Point defects in crystals that contain arsenic: defect formation energy, maximum shift of a host atom and outward shift of the neighbours

Calculations with SevenNet-l3i5+D3(BJ) in SevenNet were carried out for 17 point defects in crystals that contain arsenic, and the resulting defect formation energy, maximum shift of a host atom and outward shift of the neighbours are tabulated below.

| crystal | crystal structure | defect | defect formation energy (eV) | max. shift of a host atom (Å) | mean outward shift of neighbours (Å) |
|---|---|---|---|---|---|
| Al4GaSb2As3 | R3m | Sb-on-Al antisite (site 1 of 4), cell of 30 atoms | 1.76 | 0.24 | 0.22 |
| Ga3SbAs2 | Imm2 | Sb-on-Ga antisite (next to 2 As and 2 Sb), cell of 30 atoms | 1.37 | 0.31 | 0.18 |
| AlGa2As3 | Imm2 | As-on-Al antisite, cell of 30 atoms | 1.39 | 0.08 | 0.07 |
| As2Se3 | C2/m | Se vacancy (site 3 of 3), cell of 29 atoms | 0.95 | 0.27 | 0.05 |
| NaAs3H2O9 | P-1 | O vacancy (site 4 of 9), cell of 29 atoms | 2.69 | 0.32 | 0.03 |
| RbAsF6 | R-3 | F vacancy, cell of 23 atoms | 3.74 | 0.19 | 0.01 |
| B5SbAs4 | R3m | B vacancy (site 3 of 5), cell of 29 atoms | 1.29 | 0.12 | −0.04 |
| Al4GaAs2P3 | R3m | P-on-As antisite (next to 1 Al and 3 Ga), cell of 30 atoms | −0.26 | 0.09 | −0.08 |
| Ga2AsP | R3m | P vacancy (site 2 of 2), cell of 31 atoms | 2.91 | 0.23 | −0.11 |
| BiAsO4 | I4_1/a | O vacancy, cell of 23 atoms | 1.95 | 0.23 | −0.22 |
| In3As2P | P3m1 | In vacancy (next to 1 As and 3 P), cell of 23 atoms | 2.49 | 0.38 | −0.25 |
| Al3SbAs2 | P3m1 | Al vacancy (site 3 of 6), cell of 35 atoms | 2.72 | 0.32 | −0.25 |
| LaAs3O9 | C222_1 | O vacancy (site 1 of 5), cell of 25 atoms | 2.71 | 0.66 | −0.29 |
| AlInSbAs | R3m | In vacancy, cell of 27 atoms | 1.64 | 0.38 | −0.37 |
| Al2AsP | P-4m2 | As vacancy, cell of 31 atoms | 3.62 | 0.44 | −0.41 |
| In3SbAs2 | P3m1 | As vacancy (site 2 of 4), cell of 35 atoms | 1.93 | 0.99 | −0.48 |
| GeAsSe | – | Ge vacancy (site 1 of 2), sheet, cell of 23 atoms | 1.40 | 1.08 | −0.59 |

An outward shift of the neighbours of 0.22 Å is calculated for the Sb-on-Al antisite in Al4GaSb2As3, the largest value in the table. The smallest, −0.59 Å, belongs to the Ge vacancy in GeAsSe. Crystals with a larger outward shift of the neighbours tend to have a smaller maximum shift of a host atom. The Sb-on-Ga antisite in Ga3SbAs2 does not follow this tendency. Compared with the P-on-As antisite in Al4GaAs2P3, it has the larger outward shift of the neighbours (0.18 Å against −0.08 Å), but the larger maximum shift of a host atom (0.31 Å against 0.09 Å). The O vacancy in NaAs3H2O9 is also an exception. Although a larger outward shift of the neighbours is recorded for the O vacancy in NaAs3H2O9 than for the O vacancy in BiAsO4 (0.03 Å vs. −0.22 Å), a larger maximum shift of a host atom is obtained for it (0.32 Å vs. 0.23 Å). For the 5 crystals that contain gallium, the outward shift of the neighbours averages 0.06 Å. The remaining crystals average −0.23 Å. All defects are taken as neutral. Their energies are given for atoms exchanged with the pure elements.